Results for crystals that contain sulfur, formation energy and minimum direct gap

For 9 crystals that contain sulfur, formation energy and minimum direct gap were computed with r2SCAN+D3(BJ), using VASP, and are collected below.

| crystal | structure | formation energy (eV/atom) | minimum direct gap (eV) |
|---|---|---|---|
| Zr3Hf2S10 | C2/m | -1.8781 | 1.32 |
| HfSeS | P-3m1 | -1.7243 | 1.36 |
| HfSn2Se5S | Cm | -0.8188 | 0.99 |
| InS | R3m | -0.7471 | 1.26 |
| BeS | NiAs type | -0.7193 | 4.07 |
| SnS2 | Fd-3m | -0.5792 | 1.59 |
| PH2C8SF3 | P-1 | -0.3388 | 1.84 |
| H8C9S | P2_1/c | -0.0827 | 2.91 |
| H2C9S2I2N2 | P-1 | 0.1152 | 1.61 |

Set side by side, formation energy and minimum direct gap mostly move in the same direction, a higher formation energy going with a larger minimum direct gap. An exception is H2C9S2I2N2 against BeS. Its formation energy is higher (0.1152 eV/atom against -0.7193 eV/atom), yet its minimum direct gap is smaller (1.61 eV against 4.07 eV). Averaged over the 3 crystals that contain hafnium, the formation energy is -1.4737 eV/atom. The remaining crystals average -0.3920 eV/atom.